### Screening of crystals of space group P4/mmm that contain oxygen: refractive index and lattice parameter a

Calculations with PBE in Quantum ESPRESSO 7.5 provided the refractive index and lattice parameter a of 6 crystals of space group P4/mmm that contain oxygen, which are presented in the following table. The mean atomic mass requires no calculation of the kind reported here, since it is fixed by the chemical formula.

| crystal | mean atomic mass (u) | long-wavelength refractive index | a (Å) |
|---|---|---|---|
| MgZnO2 | 30 | 2.08 | 3.0394 |
| Li5CuSO2 | 18 | 1.99 | 3.8379 |
| Ba2ScTaO6 | 60 | 2.25 | 4.1317 |
| YBi2ClO4 | 76 | 2.34 | 3.8944 |
| LiMg6GaO8 | 22 | 1.87 | 4.2377 |
| TaAlPb2O6 | 72 | 2.56 | 3.9854 |

- The data suggest a general tendency: where the mean atomic mass is higher, the refractive index is usually higher too.
- YBi2ClO4 and TaAlPb2O6 go against this tendency. YBi2ClO4 has the higher mean atomic mass of the two (76 u against 72 u). Yet its refractive index is lower: 2.34 against 2.56.
- Among the crystals in the table, TaAlPb2O6 has the highest refractive index, at 2.56, and LiMg6GaO8 has the lowest refractive index, at 1.87.